Listed below are 13 point defects in crystals that contain arsenic together with their distance to the site's neighbours and maximum gap near the Fermi level, as calculated with LDA using CP2K.

\begin{tabular}{lrrrr}
\hline
crystal & crystal structure & defect & mean distance to neighbours (Å) & max. gap near the Fermi level (eV) \\
\hline
Al3AsPN & Imm2 & Sn-doped, cell of 30 atoms & 2.473 & 0.238 \\
AlGaInAs3 & Pmm2 & 25\% Zn & 2.420 & 0.389 \\
CdSiAs2 & I-42d & 10\% Ga & 2.501 & 0.497 \\
AlGa4As5 & I-4 & S-doped, cell of 30 atoms & 2.444 & 0.638 \\
Ga2AsP & P-4m2 & 12.5\% Se & 2.512 & 0.904 \\
Al2InAsP2 & Cm & 12.5\% Se & 2.593 & 0.921 \\
Al2Ga2AsP3 & Amm2 & 25\% Cd & 2.470 & 1.007 \\
Al2AsP & Pm & Bi-doped, cell of 48 atoms & 2.602 & 1.054 \\
Al5AsP4 & R3m & C-doped, cell of 30 atoms & 1.980 & 1.063 \\
Al6As5P & Pm & Mg-doped, cell of 24 atoms & 2.522 & 1.359 \\
AlAs & wurtzite & Te-doped, cell of 36 atoms & 2.668 & 1.579 \\
Al4AsP3 & Pm & Se-doped, cell of 32 atoms & 2.521 & 1.604 \\
As2PN5 & Cm & 12.5\% Ge & 1.796 & 1.981 \\
\hline
\end{tabular}

Within this set, the maximum gap near the Fermi level does not follow the distance to the site's neighbours in any clear way. CdSiAs2 with 10% Ga and Mg-doped Al6As5P differ little in distance to the site's neighbours (2.501 Å and 2.522 Å) but markedly in maximum gap near the Fermi level (0.497 eV and 1.359 eV). Of all entries, As2PN5 with 12.5% Ge shows the largest maximum gap near the Fermi level and Sn-doped Al3AsPN the smallest, with values of 1.981 eV and 0.238 eV.